Minimum direct gap and electron affinity in a set of films with (10-10) faces

The table covers 6 films with (10-10) faces. Its columns give the minimum direct gap and electron affinity, computed with PBEsol+D3(BJ) in GPAW 26.7.0. The geometries come from an earlier relaxation with r2SCAN.

| crystal | crystal structure | film | minimum direct gap (eV) | electron affinity (eV) |
|---|---|---|---|---|
| Cs3BrCl2(10-10) | P-3m1 | 8.6 Å | 3.502 | 1.677 |
| AlN(10-10) | P6_3/mmc | 17.2 Å | 1.892 | 2.711 |
| AlGaInAs3(10-10) | P6_3mc | 10.6 Å | 0.823 | 4.055 |
| ZnSe(10-10) | wurtzite | 14.0 Å | 1.595 | 4.124 |
| MgZnSe2(10-10) | R-3m | 5.5 Å | 1.012 | 4.178 |
| HgS(10-10) | wurtzite | 14.4 Å | 0.333 | 5.238 |

Compare the electron affinity with the minimum direct gap. In most cases the crystal whose electron affinity is larger has the smaller minimum direct gap. Compare ZnSe(10-10) and AlGaInAs3(10-10). ZnSe(10-10) has the larger electron affinity, 4.124 eV against 4.055 eV. But its minimum direct gap, 1.595 eV, is larger than the 0.823 eV of AlGaInAs3(10-10). Of all the crystals here, Cs3BrCl2(10-10) has the largest minimum direct gap: 3.502 eV. At the other end sits HgS(10-10), with 0.333 eV.